## Crystals that contain arsenic: volume per atom, elastic constant C44, density and formation energy

Below are the volume per atom, elastic constant C44, density and formation energy of 9 crystals that contain arsenic. They were calculated with MACE, using MACE-MPA-0.

```
crystal                 volume per atom (Å³)  C44 (GPa)  density (g/cm³)  formation energy (eV/atom)
ScAsO4 (I4_1/a)                        10.81         37             4.71                      -2.378
Sr4AuPt3As4 (P6_3/mmc)                 24.29         28             8.16                      -1.001
SrTiNiAs2 (I-4m2)                      20.57         20             5.55                      -0.879
Li5HfAs2N (P4/mmm)                     14.66         45             4.75                      -0.789
CeGaNi2As (I4mm)                       16.74         33             7.98                      -0.676
Al3AsP2 (I-4m2)                        21.49         58             2.80                      -0.584
In4SbAsP2 (I-42m)                      29.51         30             5.05                      -0.185
B5As2P2N (R3m)                         11.52         71             4.03                      -0.086
AlIn2As2N (P3m1)                       22.49         22             5.17                      -0.085
```

The calculated elastic constant C44 was highest for B5As2P2N (71 GPa) and lowest for SrTiNiAs2 (20 GPa). Elastic constant C44 and density tended to move in opposite directions: where the elastic constant C44 was higher, the density was mostly lower. One exception was Sr4AuPt3As4: its elastic constant C44 was higher than that of SrTiNiAs2 (28 GPa against 20 GPa), yet its density was higher (8.16 g/cm³ against 5.55 g/cm³). CeGaNi2As and AlIn2As2N formed a further exception: CeGaNi2As had the higher elastic constant C44 of the two (33 GPa against 22 GPa), yet its density of 7.98 g/cm³ was higher than the 5.17 g/cm³ of AlIn2As2N.